# A table of crystals that contain zinc with their effective electron mass, elastic constant C13, Debye temperature and band gap

We consider 13 crystals that contain zinc. Their effective electron mass, elastic constant C13, Debye temperature and band gap, given in the table, are results of PBE calculations carried out in VASP 6.6.1.

\begin{tabular}{lrrrrr}
\hline
crystal & structure & electron mass (mₑ) & C13 (GPa) & elastic Debye temperature (K) & band gap (eV) \\
\hline
Zn4TeSe2S & P3m1 & 0.095 & 30.41 & 261 & 0.379 \\
Zn5TeSe2S2 & I-4m2 & 0.108 & 46.79 & 279 & 1.008 \\
Zn2TeSe & R3m & 0.076 & 27.97 & 238 & 0.477 \\
Zn2CdTe3 & P3m1 & 0.066 & 23.63 & 192 & 0.703 \\
ZnAlInSe4 & I-4 & 0.154 & 23.54 & 228 & 1.474 \\
BaZnPF & P4/nmm & 0.240 & 35.54 & 294 & 0.440 \\
ZnAlInS4 & R3m & 0.162 & 50.42 & 325 & 1.304 \\
ZnAg2SiSe4 & I-4 & 0.096 & 43.66 & 209 & 0.765 \\
Zn3HgSeS3 & P3m1 & 0.100 & 36.96 & 256 & 0.735 \\
Zn2SeS & P-4m2 & 0.127 & 50.80 & 304 & 1.476 \\
ZnSiO3 & R32 & 0.305 & 100.67 & 627 & 2.961 \\
Zn2CdS3 & P3m1 & 0.149 & 38.66 & 293 & 1.395 \\
MgZnO2 & P-4m2 & 0.260 & 107.69 & 472 & 1.889 \\
\hline
\end{tabular}

Of the crystals in the table, ZnSiO3 has the highest Debye temperature, at 627 K, and Zn2CdTe3 the lowest, at 192 K. A larger effective electron mass is generally accompanied by a higher Debye temperature in this table.

Consider, as a counterexample, ZnAlInSe4 and Zn4TeSe2S. The effective electron mass is 0.154 mₑ for ZnAlInSe4 and 0.095 mₑ for Zn4TeSe2S, whereas the Debye temperature is 228 K and 261 K, so the Debye temperature of ZnAlInSe4 is lower despite its larger effective electron mass. A further exception should be recorded. Of ZnAg2SiSe4 and Zn2TeSe, it is ZnAg2SiSe4 that has the larger effective electron mass (0.096 mₑ, compared with 0.076 mₑ for Zn2TeSe). Nevertheless, its Debye temperature is lower, with 209 K for ZnAg2SiSe4 and 238 K for Zn2TeSe. Grouping the table, we obtain a mean Debye temperature of 254 K for the 7 crystals that contain selenium and of 367 K for all others.